### Maximum shift of a host atom and outward shift of the neighbours across point defects in crystals that contain gold

LAMMPS 22 Jul 2025 calculations at the EAM level gave the maximum shift of a host atom and outward shift of the neighbours of the 7 point defects in crystals that contain gold listed here.

| crystal | crystal structure | defect | max. shift of a host atom (Å) | mean outward shift of neighbours (Å) |
|---|---|---|---|---|
| AgAu | R-3m | Au-on-Ag antisite, cell of 32 atoms | 0.020 | −0.011 |
| NiAu | R-3m | Ni-on-Au antisite, cell of 32 atoms | 0.054 | −0.048 |
| Au3Pt5 | I4/mmm | Pt-on-Au antisite (next to 4 Au and 8 Pt), cell of 32 atoms | 0.041 | −0.034 |
| AuPd | R-3m | Au vacancy, +0.8% biaxial strain in the (0001) plane, cell of 31 atoms | 0.046 | −0.043 |
| Ag6AuPd | P4/mmm | Ag-on-Au antisite, cell of 32 atoms | 0.014 | 0.013 |
| Au | fcc | Au vacancy, cell of 26 atoms | 0.007 | −0.007 |
| Zr4CoAu | I422 | Co-on-Au antisite, cell of 24 atoms | 0.123 | −0.094 |

The outward shift of the neighbours ranges from −0.094 Å for the Co-on-Au antisite in Zr4CoAu to 0.013 Å for the Ag-on-Au antisite in Ag6AuPd. Crystals with a larger outward shift of the neighbours mostly have a smaller maximum shift of a host atom. The Ag-on-Au antisite in Ag6AuPd runs against this: its outward shift of the neighbours is larger than that of the Au vacancy in Au (0.013 Å against −0.007 Å), but its maximum shift of a host atom is larger (0.014 Å against 0.007 Å).